Table of mean nearest-neighbour distance, formation energy and density for crystals of space group P6/mmm

For 10 crystals of space group P6/mmm, we report the mean nearest-neighbour distance, formation energy and density as obtained from calculations with optB86b-vdW, run in VASP. The mean atomic mass listed here follows from the formula and is therefore independent of the calculations.

```
crystal,mean atomic mass (u),mean nearest-neighbour distance (Å),formation energy (eV/atom),density (g/cm³)
SrGa2Pt3,135.38,2.69,-0.865,12.183
LaIr3Ge2,143.47,2.64,-0.664,13.406
CaPt6B2,136.91,2.24,-0.541,13.857
SrPt6B2,142.19,2.26,-0.513,14.021
SrGa2Ir3,133.95,2.66,-0.486,12.492
SrGa2Au3,136.33,2.79,-0.470,10.935
LaNi3Cu2,73.68,2.53,-0.273,8.417
SrGa2Ag3,91.78,2.83,-0.250,7.334
LaCu5,76.11,2.60,-0.154,8.084
NbGa2,77.45,2.64,-0.129,8.071
```

As a rule, though not without exceptions, the crystals whose density is higher are those whose formation energy is lower. An example that runs the other way is SrPt6B2, whose density of 14.021 g/cm³ is higher than the 12.183 g/cm³ of SrGa2Pt3, while its formation energy, -0.513 eV/atom, is higher than the -0.865 eV/atom found for SrGa2Pt3. The density ranges from 7.334 g/cm³ for SrGa2Ag3 up to 14.021 g/cm³ for SrPt6B2.